Distance to the site's neighbours and change in volume per atom of point defects in crystals that contain tin from calculation

Using GPAW 26.7.0, we computed the distance to the site's neighbours and change in volume per atom of 12 point defects in crystals that contain tin at the PBE level. The results are listed in the table.

```
crystal	crystal structure	defect	mean distance to neighbours (Å)	change in volume (%)
Si5Sn3	P3m1	Mg-doped, cell of 32 atoms	2.70	1.22
AgSnSe2	R-3m	25% Pb	2.98	1.30
Si6GeSn	P-42m	B-doped, cell of 32 atoms	2.09	-3.39
CeAuSn	P6_3mc	25% La	3.50	1.33
Si3Ge3Sn2	Cm	8.33% As	2.63	0.76
Si5Ge3Sn2	R3m	P-doped, cell of 30 atoms	2.52	-0.15
Si7GeSn2	Cm	3.57% B	2.19	-2.33
Si2Ge3Sn	I-4m2	Bi-doped, cell of 30 atoms	2.75	1.68
Si2Ge3Sn5	Cm	16.7% Al	2.60	0.02
SnSe	rock salt	Au-doped, cell of 32 atoms	3.08	1.42
Si5GeSn2	P3m1	In-doped, cell of 32 atoms	2.57	1.27
GeSn	zinc blende	6.25% In	2.66	-0.13
```

A larger change in volume per atom is, for most of the crystals, accompanied by a larger distance to the site's neighbours. For In-doped Si5GeSn2 and GeSn with 6.25% In the trend is reversed: In-doped Si5GeSn2 has the larger change in volume per atom of the two (1.27 % against -0.13 %), while its distance to the site's neighbours is smaller (2.57 Å against 2.66 Å). Bi-doped Si2Ge3Sn and CeAuSn with 25% La provide another counterexample, since Bi-doped Si2Ge3Sn combines the larger change in volume per atom of the two (1.68 % vs. 1.33 %) with a distance to the site's neighbours that is smaller than that of CeAuSn with 25% La (2.75 Å vs. 3.50 Å).